## Transverse speed of sound, Poisson's ratio and minimum optical phonon frequency of crystals of space group Imm2, a worked exercise

We begin with a table of 13 crystals of space group Imm2, giving the transverse speed of sound, Poisson's ratio and minimum optical phonon frequency of each as calculated with PBE in the program VASP 6.6.1.

| crystal | transverse speed of sound (km/s) | Poisson's ratio | min. optical phonon at Γ (cm⁻¹) |
|---|---|---|---|
| Cu3I2Br | 1.606 | 0.34 | 42.2 |
| Mg4HgTe5 | 1.681 | 0.34 | 23.8 |
| Zn3Te2Se | 2.104 | 0.28 | 56.4 |
| BeCd2Se2S | 2.139 | 0.32 | 43.1 |
| GaIn4As5 | 2.273 | 0.27 | 43.3 |
| Zn5TeSe3S | 2.300 | 0.29 | 43.9 |
| MgZn2TeS2 | 2.378 | 0.32 | 57.9 |
| AlGaInAs3 | 2.678 | 0.26 | 57.4 |
| TaNbTeC | 2.941 | 0.25 | 60.8 |
| Al3As2P | 3.627 | 0.26 | 95.9 |
| Al4GaAs2P3 | 3.739 | 0.25 | 81.9 |
| TiMoP2 | 4.256 | 0.25 | 197.8 |
| Si2SnC3 | 5.445 | 0.19 | 191.7 |

The minimum optical phonon frequency and the transverse speed of sound broadly rise together: the crystals with a higher minimum optical phonon frequency are, for the most part, those with a higher transverse speed of sound. Compare Zn3Te2Se with GaIn4As5: Zn3Te2Se has the higher minimum optical phonon frequency, 56.4 cm⁻¹ as against 43.3 cm⁻¹, and yet its transverse speed of sound (2.104 km/s) is lower than that of GaIn4As5 (2.273 km/s). At one end of the range of minimum optical phonon frequencies stands TiMoP2, with 197.8 cm⁻¹. At the other end is Mg4HgTe5, with 23.8 cm⁻¹.